Below are the effective hole mass and band gap of 6 crystals of space group P1 that contain phosphorus. They were calculated, not measured. The method was r2SCAN, and the program was GPAW 26.7.0. Before these calculations, all structures were relaxed with PBEsol. The mean atomic mass was taken from the formula. The calculations do not affect it.

| crystal | mean atomic mass (u) | hole mass (mₑ) | band gap (eV) |
|---|---|---|---|
| GaIn5As2P4 | 76.5 | 0.2 | 0.908 |
| Ga5InAs2P4 | 61.4 | 0.3 | 1.411 |
| AlGa6InAs4P4 | 61.5 | 0.2 | 1.557 |
| AlGa5As4P2 | 61.4 | 0.2 | 1.581 |
| AlGa2As2P | 57.9 | 0.2 | 1.728 |
| Al2GaAs2P | 50.8 | 0.3 | 1.730 |

The band gap and the mean atomic mass tend to move in opposite directions. This holds for most entries. AlGa6InAs4P4 and Ga5InAs2P4 go against this tendency. AlGa6InAs4P4 has the larger band gap, 1.557 eV against 1.411 eV. Yet its mean atomic mass is higher, 61.5 u against 61.4 u. Taken together, the 3 crystals that contain indium average 1.292 eV in band gap. The remaining crystals average 1.680 eV. Sorted by band gap, the table starts with GaIn5As2P4 at 0.908 eV. It ends with Al2GaAs2P at 1.730 eV.